The table lists the change in volume per atom, distance to the site's neighbours and maximum gap near the Fermi level of 9 point defects in crystals that contain phosphorus, calculated with PBEsol in Quantum ESPRESSO.

<table>
<tr><th>crystal</th><th>crystal structure</th><th>defect</th><th>change in volume (%)</th><th>mean distance to neighbours (Å)</th><th>max. gap near the Fermi level (eV)</th></tr>
<tr><td>Al2Ga2As3P</td><td>Pm</td><td>16.7% Si</td><td>-0.26</td><td>2.4124</td><td>0.516</td></tr>
<tr><td>AlGa2AsP2</td><td>P3m1</td><td>Si-doped, cell of 24 atoms</td><td>-0.46</td><td>2.3549</td><td>1.115</td></tr>
<tr><td>AlGa3P4</td><td>P-42m</td><td>16.7% Si, +2.4% biaxial strain in the (001) plane</td><td>-1.60</td><td>2.3241</td><td>0.867</td></tr>
<tr><td>AlInP2</td><td>P3m1</td><td>25% Zn</td><td>-0.91</td><td>2.3722</td><td>1.358</td></tr>
<tr><td>GaP</td><td>I-4m2</td><td>12.5% Zn, +1.5% biaxial strain in the (001) plane</td><td>-0.55</td><td>2.3379</td><td>1.094</td></tr>
<tr><td>AlP</td><td>zinc blende</td><td>Cd-doped, cell of 32 atoms</td><td>1.08</td><td>2.5074</td><td>1.389</td></tr>
<tr><td>Al3Ga2As3P2</td><td>Cm</td><td>16.7% Si</td><td>-0.84</td><td>2.3666</td><td>1.201</td></tr>
<tr><td>Al4Ga2As5P</td><td>Cm</td><td>Sb-doped, cell of 36 atoms</td><td>1.36</td><td>2.5875</td><td>0.868</td></tr>
<tr><td>GaInP2</td><td>P-4m2</td><td>S-doped, cell of 32 atoms</td><td>0.87</td><td>2.5373</td><td>0.758</td></tr>
</table>

Crystals with a larger distance to the site's neighbours tend to have a larger change in volume per atom as well. One departure from this trend concerns AlInP2 with 25% Zn and Si-doped AlGa2AsP2. Although the distance to the site's neighbours of AlInP2 with 25% Zn is larger (2.3722 Å versus 2.3549 Å), its change in volume per atom is smaller (-0.91 % versus -0.46 %). At the top of the distance to the site's neighbours scale stands Sb-doped Al4Ga2As5P with 2.5875 Å, at the bottom AlGa3P4 with 16.7% Si with 2.3241 Å.